**Maximum atomic spin moments of crystals that contain tungsten**

For 10 crystals that contain tungsten we calculated the maximum atomic spin moments with LDA in VASP, and the table collects those values. Before these calculations, the crystal structures had already been relaxed with PBE. The mean atomic mass column is just worked out from the formula of each crystal.

| crystal | structure | mean atomic mass (u) | max. spin moment of an atom (μB) |
|---|---|---|---|
| MnFeW2 | P4/mmm | 120 | 1.64 |
| Fe2WB3 | Amm2 | 55 | 1.32 |
| FeW3B8 | P3m1 | 58 | 1.29 |
| Fe2WB3 | C2/m | 55 | 0.98 |
| CoWGe | P-62m | 105 | 0.41 |
| Ti3WO8 | C222 | 38 | 0.33 |
| VWN2 | P4/mmm | 66 | 0.25 |
| TiAl4W | F222 | 57 | 0.00 |
| TiCo3Ni3W | Pmm2 | 73 | 0.00 |
| Zr3RuW2Si3 | Amm2 | 92 | 0.00 |

For mean atomic mass and maximum atomic spin moment, there's no clear pattern across the table.